The table below lists the band gap and electron affinity of 6 films that contain nitrogen, all calculated with BLYP in VASP. Before these calculations, the structures were relaxed with PBEsol, a different method.

```
crystal           crystal structure                    film  band gap (eV)  electron affinity (eV)
Sc2GaN3(001)                 I4/mmm                  19.7 Å          0.315                    2.94
Al2GaN3(010)                   Imm2                  14.1 Å          2.337                    3.04
YAlN2(11-20)                   R-3m                   9.6 Å          1.516                    1.56
Ge15Sb2N18(0001)                  –  8 Å, Sb at the surface          0.700                    4.20
Ge3N4(0001)                       –   8 Å, N at the surface          0.779                    5.02
GaAlN2(110)                  P4/mmm                  18.6 Å          0.716                    3.51
```

- In this set of crystals, knowing the band gap tells us little about the electron affinity.
- Of all the crystals in the table, Al2GaN3(010) has the largest band gap, 2.337 eV, and Sc2GaN3(001) the smallest, 0.315 eV.
- Among the crystals, 3 contain aluminium. Their mean band gap is 1.523 eV, against 0.598 eV for the others.